**Calculated density and lattice parameter a for crystals of space group I4/mcm**

For 6 crystals of space group I4/mcm, density and lattice parameter a were computed with r2SCAN+rVV10, using VASP, and are collected below. The mean atomic mass is not a calculated result but follows directly from the formula.

| crystal | density (g/cm³) | mean atomic mass (u) | a (Å) |
|---|---|---|---|
| PdPb2 | 12.5 | 174 | 6.89 |
| BaPbO3 | 8.3 | 79 | 6.00 |
| GaTlSe2 | 6.9 | 108 | 8.03 |
| AlTlSe2 | 6.2 | 97 | 8.08 |
| BaZrO3 | 6.2 | 55 | 5.93 |
| SnSe2 | 6.0 | 92 | 6.39 |

Crystals with a higher mean atomic mass tend to have a larger lattice parameter a as well, though not in every case. Compared with AlTlSe2, PdPb2 has a higher mean atomic mass, 174 u against 97 u, and nevertheless a smaller lattice parameter a, 6.89 Å against 8.08 Å. Range of lattice parameter a: from 5.93 Å for BaZrO3 up to 8.08 Å for AlTlSe2.